The table covers 9 films with (001) faces that contain aluminium. Its columns give the density of states near the Fermi level, mean nearest-neighbour distance and surface energy, computed with PBEsol in Quantum ESPRESSO.

```
crystal	crystal structure	film	DOS within 0.2 eV of the Fermi level (states/eV per atom)	mean nearest-neighbour distance (Å)	surface energy (J/m²)
Al2Cu(001)	P2/m	19.7 Å	0.34	2.604	1.099
Al(001)	fcc	18.1 Å	0.40	2.814	1.140
MnAl12(001)	Im-3	11.1 Å	0.41	2.608	1.330
LaAl4Co(001)	Pmma	13.8 Å	0.45	2.538	1.260
Al6Ni5Pd(001)	C2/m	18.4 Å	0.45	2.468	1.798
MnAl2ReSn2(001)	P-4m2	6.1 Å	0.46	2.665	1.037
CrAl2FeGe2(001)	P-4m2	11.5 Å	0.64	2.516	1.536
AlMoB(001)	Cmcm	6.2 Å	0.67	2.150	3.054
AlCo(001)	P2_13	4.5 Å	0.67	2.332	2.164
```

Here mean nearest-neighbour distance and density of states near the Fermi level mostly move in opposite directions. A larger mean nearest-neighbour distance usually comes with a lower density of states near the Fermi level. MnAl2ReSn2(001) is an exception. Its mean nearest-neighbour distance is larger than that of Al2Cu(001) (2.665 Å against 2.604 Å). Yet its density of states near the Fermi level is higher: 0.46 states/eV per atom against 0.34 states/eV per atom.